## Calculated change in volume per atom and distance to the site's neighbours for a set of point defects in crystals that contain nitrogen

I calculated the change in volume per atom and distance to the site's neighbours of 10 point defects in crystals that contain nitrogen with PBEsol in VASP. The results are in the table.

```
crystal     crystal structure                                                              defect  change in volume (%)  mean distance to neighbours (Å)
Al3GaB2N6                P31m                                                              25% Hg                 9.029                             2.21
Li3N                   P6/mmm  Mg-doped, +1% biaxial strain in the (0001) plane, cell of 32 atoms                 1.153                             1.98
Al4GaN5                   R3m                                          Sn-doped, cell of 40 atoms                 1.995                             2.07
Si3Ge2SnN8                 Pm                                                             12.5% C                 3.001                             1.85
TaNb2N3                P2_1/m                                                             8.33% F                 1.856                             2.38
ZrTiN2                   R-3m                                                             14.3% V                -0.559                             2.15
Y2Sc3N5                  C2/m                                                            16.7% Zr                -1.653                             2.25
Ga6PN5                   P3m1                                                             6.67% O                 1.190                             2.06
InN                  wurtzite                                          Hg-doped, cell of 36 atoms                 0.555                             2.27
Si5SnN8                    Pm                                           B-doped, cell of 28 atoms                -3.086                             1.66
```

The change in volume per atom ranges from -3.086 % for B-doped Si5SnN8 to 9.029 % for Al3GaB2N6 with 25% Hg. I see no clear link between the change in volume per atom and the distance to the site's neighbours here. The mean change in volume per atom is 4.071 % for the 3 crystals that contain gallium and 0.181 % for the remainder.